The volume per atom, elastic constant C11 and elastic constant C12 of crystals that contain lutetium

Each of the 10 crystals that contain lutetium in the table has its volume per atom, elastic constant C11 and elastic constant C12 from a calculation with PET-OMAD-S, run in UPET 0.3.1.

```json
[
  {"crystal": "LuPtSb (half-Heusler)", "volume per atom (Å³)": 22.5, "C11 (GPa)": 168, "C12 (GPa)": 68.4},
  {"crystal": "LuRu2Sn (Heusler)", "volume per atom (Å³)": 16.8, "C11 (GPa)": 275, "C12 (GPa)": 104.7},
  {"crystal": "LuInPd2 (Heusler)", "volume per atom (Å³)": 18.1, "C11 (GPa)": 136, "C12 (GPa)": 104.1},
  {"crystal": "LuRh3B (Pm-3m)", "volume per atom (Å³)": 14.0, "C11 (GPa)": 329, "C12 (GPa)": 116.8},
  {"crystal": "LuMg6Hf (P-6m2)", "volume per atom (Å³)": 22.3, "C11 (GPa)": 89, "C12 (GPa)": 37.7},
  {"crystal": "Lu2MgC2 (P-3m1)", "volume per atom (Å³)": 14.7, "C11 (GPa)": 168, "C12 (GPa)": 99.2},
  {"crystal": "LuInN2 (P4/mmm)", "volume per atom (Å³)": 12.7, "C11 (GPa)": 324, "C12 (GPa)": 16.9},
  {"crystal": "LuRh2 (cubic Laves)", "volume per atom (Å³)": 16.8, "C11 (GPa)": 234, "C12 (GPa)": 137.6},
  {"crystal": "LuSe (rock salt)", "volume per atom (Å³)": 22.0, "C11 (GPa)": 155, "C12 (GPa)": 15.8},
  {"crystal": "LuPO4 (I4_1/amd)", "volume per atom (Å³)": 11.7, "C11 (GPa)": 211, "C12 (GPa)": 54.4}
]
```

In general, the elastic constant C11 is lower where the volume per atom is larger, though not in every case. The tendency does not hold for LuPtSb and LuInPd2. The volume per atom of LuPtSb is larger (22.5 Å³ against 18.1 Å³), but its elastic constant C11 is higher (168 GPa against 136 GPa). The trend also fails for LuRu2Sn relative to LuPO4. Although its volume per atom is larger (16.8 Å³ versus 11.7 Å³), LuRu2Sn has an elastic constant C11 of 275 GPa, which is higher than the 211 GPa of LuPO4. LuRh3B has the highest elastic constant C11 in the table, 329 GPa, and LuMg6Hf has the lowest, at 89 GPa.